### Point defects in crystals that contain cobalt, outward shift of the neighbours, maximum shift of a host atom and defect formation energy

I ran MACE-MPA-0 calculations in MACE on 8 point defects in crystals that contain cobalt to get their outward shift of the neighbours, maximum shift of a host atom and defect formation energy. The table gives the results.

| crystal | crystal structure | defect | mean outward shift of neighbours (Å) | max. shift of a host atom (Å) | defect formation energy (eV) |
|---|---|---|---|---|---|
| Co9S8 | Fm-3m | Co-on-S antisite (4-fold site), cell of 34 atoms | 0.099 | 0.099 | 4.545 |
| ZrCoBi | half-Heusler | Bi vacancy, cell of 23 atoms | 0.025 | 0.144 | 3.682 |
| VCoSi | half-Heusler | V-on-Si antisite, cell of 24 atoms | 0.024 | 0.024 | 3.099 |
| CoNiSi4 | P4/mmm | Ni vacancy, −2% biaxial strain in the (001) plane, cell of 23 atoms | −0.080 | 0.081 | 2.496 |
| CoIr | R-3m | Ir vacancy, −1.5% biaxial strain in the (0001) plane, cell of 31 atoms | −0.042 | 0.055 | 1.750 |
| Al6CoRh2Ru3 | Cmmm | Ru vacancy (site 2 of 2), cell of 35 atoms | −0.037 | 0.043 | 1.651 |
| Al2CoNi3 | P4mm | Co vacancy, cell of 23 atoms | −0.096 | 0.196 | 0.865 |
| CoNi3 | I4/mmm | Ni-on-Co antisite, cell of 32 atoms | 0.007 | 0.008 | −0.015 |

The Co-on-S antisite in Co9S8 has the highest defect formation energy in the table, 4.545 eV, and the Ni-on-Co antisite in CoNi3 the lowest, −0.015 eV. Crystals with a higher defect formation energy mostly have a larger outward shift of the neighbours as well, though not without exceptions.

The Ni vacancy in CoNiSi4 does not fit this: its defect formation energy is higher than that of the Ni-on-Co antisite in CoNi3 (2.496 eV against −0.015 eV), yet its outward shift of the neighbours is smaller (−0.080 Å against 0.007 Å). Mean defect formation energy: 1.115 eV over the 3 crystals that contain nickel, 2.945 eV over the rest.